### Films that contain zinc: calculated work function and surface energy

This memo reports the work function and surface energy of 16 films that contain zinc. All values were calculated with PBEsol using Quantum ESPRESSO.

| crystal | crystal structure | film | work function (eV) | surface energy (J/m²) |
|---|---|---|---|---|
| ZnCu6(11-20) | R-3m | 3.8 Å | 4.32 | 1.81 |
| MnZnO2(11-20) | P-6m2 | 5.3 Å | 3.55 | 0.90 |
| ZnCdNiSn(11-20) | P3m1 | 8.4 Å | 4.37 | 0.94 |
| NbZn2Fe(110) | P4/mmm | 7.7 Å | 4.27 | 1.95 |
| ZnNiTe2(10-10) | P-3m1 | 11.0 Å | 4.79 | 0.41 |
| ZnNi(110) | P4/mmm | 3.8 Å | 4.52 | 1.86 |
| ZnPdRuPb(110) | P4mm | 9.1 Å | 4.43 | 1.01 |
| TiZnPd2(110) | P4/mmm | 9.1 Å | 4.44 | 1.41 |
| Zn3Ni2Cu(110) | P4/mmm | 5.7 Å | 4.62 | 1.74 |
| Ti2ZnSi(110) | Pmmm | 6.7 Å | 4.35 | 1.90 |
| NaZnSb(100) | P4/nmm | 6.6 Å | 3.53 | 0.45 |
| ZnCuSe2(11-20) | R3m | 7.8 Å | 5.56 | 0.48 |
| Zn2Ni3Sn2(001) | C2/m | 4.7 Å | 4.22 | 1.19 |
| ZnCoTe2(10-10) | P-3m1 | 3.6 Å | 4.38 | 0.60 |
| CaHfZnIr(110) | F-43m | 9.4 Å | 3.19 | 0.92 |
| Zn4Ni3Ag(010) | Cmmm | 12.0 Å | 4.54 | 2.00 |

The largest work function in the table belongs to ZnCuSe2(11-20) (5.56 eV). The smallest belongs to CaHfZnIr(110) (3.19 eV). Comparing work function with surface energy across the table does not reveal a consistent trend. Despite closely similar values of work function (4.27 eV for NbZn2Fe(110), 4.22 eV for Zn2Ni3Sn2(001)), the surface energy is 1.95 J/m² for NbZn2Fe(110) and 1.19 J/m² for Zn2Ni3Sn2(001). Separating the 3 crystals that contain copper from the rest gives mean work functions of 4.83 eV and 4.20 eV, respectively.